The table lists the elastic constant C44, bulk modulus and lattice parameter a of 6 crystals with the zinc-blende structure, calculated with RPBE+D3 in GPAW.

| crystal | C44 (GPa) | bulk modulus (GPa) | a (Å) |
|---|---|---|---|
| GaN | 134.56 | 180 | 4.59 |
| GaP | 63.70 | 82 | 5.52 |
| AlAs | 53.08 | 71 | 5.71 |
| GaAs | 52.66 | 66 | 5.74 |
| GaSb | 37.96 | 48 | 6.18 |
| AlSb | 38.66 | 53 | 6.19 |

The order by bulk modulus matches the order by elastic constant C44 without exception. The elastic constant C44 is highest for GaN, at 134.56 GPa, and lowest for GaSb, at 37.96 GPa.